## Table of minimum direct gap and ionisation energy for films with (11-20) faces

The table holds minimum direct gap and ionisation energy for 9 films with (11-20) faces. The values come from r2SCAN+D4 calculations run in the unnamed plane-wave code. All calculations use structures relaxed earlier with PBEsol.

| crystal | crystal structure | film | minimum direct gap (eV) | ionisation energy (eV) |
|---|---|---|---|---|
| InF3(11-20) | R-3c | 13.5 Å | 3.6 | 10.050 |
| Al2O3(11-20) | R-3 | 7.2 Å | 4.3 | 7.570 |
| Na3I2Br(11-20) | P-6m2 | 4.3 Å | 4.8 | 6.834 |
| ZnHgSeS(11-20) | P3m1 | 8.1 Å | 1.6 | 5.889 |
| Al2GaAs3(11-20) | P3m1 | 6.0 Å | 0.7 | 5.479 |
| GaIn3N4(11-20) | R3m | 8.6 Å | 0.7 | 5.346 |
| Zn2Hg3Te4Se(11-20) | R3m | 8.8 Å | 1.3 | 5.295 |
| In2AsP(11-20) | R3m | 6.3 Å | 1.1 | 5.252 |
| GaInSb2(11-20) | R3m | 11.2 Å | 0.8 | 4.709 |

Ionisation energy and minimum direct gap tend to rise together in this table. The tendency fails for Al2GaAs3(11-20) and In2AsP(11-20). Although Al2GaAs3(11-20) has the higher ionisation energy (5.479 eV against 5.252 eV), its minimum direct gap is smaller (0.7 eV against 1.1 eV). For the 3 crystals that contain gallium, the mean minimum direct gap is 0.7 eV, against 2.8 eV for the others.